Crystals that contain magnesium: density and volume per atom

Calculated values of density and volume per atom follow for 9 crystals that contain magnesium. Method: PET-OMAD-S. Program: UPET. The mean atomic mass is not a calculated result. It follows from the formula.

| crystal | structure | mean atomic mass (u) | density (g/cm³) | volume per atom (Å³) |
|---|---|---|---|---|
| MgZnAu2Pt8 | Cm | 170.4 | 18.55 | 15.25 |
| Mg2Hg2Te3Se | Pm | 113.9 | 5.85 | 32.35 |
| MgRuAs2 | R3m | 68.8 | 5.02 | 22.76 |
| Mg2ZnPd | P4/mmm | 55.1 | 5.63 | 16.26 |
| Mg3ZnSeS3 | Cm | 39.2 | 2.89 | 22.54 |
| MgPbC2N4 | C2/m | 38.9 | 4.74 | 13.65 |
| Mg4ZrSi2SnN8 | P1 | 29.7 | 4.06 | 12.16 |
| MgSnC2N4 | C2/m | 27.9 | 3.52 | 13.17 |
| MgSiO3 | P2_1/c | 20.1 | 3.19 | 10.45 |

Crystals with a higher density mostly have a higher mean atomic mass as well. Mg4ZrSi2SnN8 and Mg3ZnSeS3 do not fit. With 4.06 g/cm³ against 2.89 g/cm³, Mg4ZrSi2SnN8 has the higher density. Its mean atomic mass, 29.7 u, is nonetheless lower than that of Mg3ZnSeS3, 39.2 u. Mg3ZnSeS3 is less dense than Mg4ZrSi2SnN8 although its atoms are heavier. The reason is volume: 22.54 Å³ per atom for Mg3ZnSeS3, against 12.16 Å³ for Mg4ZrSi2SnN8. Density is mean atomic mass over volume per atom. MgZnAu2Pt8 has the highest density in the table, at 18.55 g/cm³. Mg3ZnSeS3 has the lowest, at 2.89 g/cm³. The 3 crystals that contain zinc have a mean density of 9.02 g/cm³. The others average 4.40 g/cm³.

Not every crystal here is known to be possible to make. Some exist only on paper. Calculations of this kind do not settle that.